# Computed minimum direct gap, in-plane Young's modulus and mean nearest-neighbour distance of selected sheets that contain antimony

The table lists the minimum direct gap, in-plane Young's modulus and mean nearest-neighbour distance of 9 sheets that contain antimony, calculated with PBE in GPAW.

```
crystal	minimum direct gap (eV)	in-plane Young's modulus (N/m)	mean nearest-neighbour distance (Å)
BiSbI6	2.459	10.0	3.0680
SbI3	2.361	10.8	3.0585
PbSb2Te4	1.056	72.4	3.1025
SnBiSbS4	0.954	86.8	2.7902
SbAsTeSe2	0.912	57.8	2.7944
ScSnSbSe4	0.878	83.3	2.8133
SnBiSbSe4	0.864	80.7	2.9110
SnSb2Te4	0.837	74.0	3.0749
BSb	0.331	88.1	2.1491
```

Where the in-plane Young's modulus is higher, the minimum direct gap is usually smaller. SnBiSbS4 runs against this: its in-plane Young's modulus is higher than that of SnSb2Te4 (86.8 N/m against 74.0 N/m), yet its minimum direct gap is larger (0.954 eV against 0.837 eV). Of the listed crystals, 4 contain tin. Their mean in-plane Young's modulus is 81.2 N/m, against 47.8 N/m for the remainder.